**Data for crystals of space group Pmn2_1: calculated transverse speeds of sound**

We calculated the transverse speeds of sound of 7 crystals of space group Pmn2_1 with PET-MAD-S 1.6. The calculations were run in UPET 0.3.1, and the results are collected in the table below. Unlike the other columns, the mean atomic mass was not calculated but simply taken from the formula.

| crystal | mean atomic mass (u) | transverse speed of sound (km/s) |
|---|---|---|
| HgCdTe2 | 142 | 1.421 |
| CuAg2Sn | 99 | 1.540 |
| PtIrSi2 | 111 | 2.849 |
| IrAsS | 100 | 3.090 |
| TaNbO4 | 56 | 3.276 |
| Nb4CN3 | 53 | 4.777 |
| SiCN2 | 17 | 7.019 |

As a rule, crystals with a higher mean atomic mass have a lower transverse speed of sound, though the tendency is not strict. Compare PtIrSi2 with CuAg2Sn: the mean atomic mass of PtIrSi2 is higher (111 u against 99 u), while its transverse speed of sound is higher (2.849 km/s against 1.540 km/s). This runs against the tendency.